The table covers 11 crystals that contain nickel. Their bulk moduli were not measured but calculated, using MACE-MPA-0 as implemented in MACE. No calculation was needed for the mean atomic mass, which followed from the formula.

\begin{tabular}{lrrr}
\hline
crystal & structure & mean atomic mass (u) & bulk modulus (GPa) \\
\hline
Ni3Sn2Sb2 & Cm & 93.86 & 95.7 \\
NiSiGe & half-Heusler & 53.14 & 126.6 \\
MgMn2GaNi4 & R-3m & 54.83 & 138.3 \\
Mn2Fe2CoNiPt2 & Pm & 91.17 & 139.1 \\
CaNi3C & Pm-3m & 45.63 & 147.6 \\
Fe4CoNi3 & R3m & 57.30 & 158.2 \\
Fe3Ni3AsP2 & Pm & 53.39 & 163.8 \\
CoNi2Cu2 & R3m & 60.68 & 168.5 \\
Ni2IrSi6 & I4/mmm & 53.12 & 173.2 \\
CrFeNi2 & Pmmm & 56.31 & 185.9 \\
Co6NiPd & Pmm2 & 64.84 & 194.1 \\
\hline
\end{tabular}

No clear connection between the mean atomic mass and the bulk modulus appeared in these data. Although NiSiGe and Ni2IrSi6 were close in mean atomic mass, at 53.14 u and 53.12 u, their bulk moduli of 126.6 GPa and 173.2 GPa were clearly apart.